For 20 crystals of space group P4/mmm that contain oxygen we have calculated the band gaps with HSE06, using VASP, and the results are collected in the following table. The starting point for these calculations was a set of structures already relaxed with PBE. Unlike the other columns, the mean atomic mass is not calculated but simply read off from the formula.

```
crystal     band gap (eV)  mean atomic mass (u)
Sr2MnCoO5            0.00                  41.0
BaCa2PbO             0.00                  88.1
Ba2RuSnO6            0.00                  59.0
SnPbSO2              0.00                  78.0
TiAl2PbO6            1.29                  40.5
Sr3Ti2PbO9           1.58                  47.3
CaTiTeO2             1.64                  49.5
CaTiSeO2             2.06                  39.8
CaTiSO2              2.17                  30.4
HfTi2Ge3O9           2.34                  42.4
Ti2SnPb3O9           2.98                  65.3
Ca2ZrTiO6            3.09                  31.5
BaTi2PbO6            3.13                  53.6
Na6IBrO2             3.22                  37.7
SrZr3Pb2O9           3.94                  61.3
Mg3ZnO4              4.25                  25.3
CaMgO2               4.71                  24.1
Sr2ZrHfO6            5.01                  54.1
NaLaHf2O6            5.01                  61.5
BaSrHf2O6            5.11                  67.8
```

Along CaTiSO2 2.17 eV, CaTiSeO2 2.06 eV, CaTiTeO2 1.64 eV, where only one element changes and it descends its group, the band gap decreases at every step. The band gap does not appear to follow the mean atomic mass in any clear way across this table. Splitting the table into the 4 crystals that contain hafnium and those that do not, we find mean values of the band gap of 4.37 eV and 2.13 eV respectively.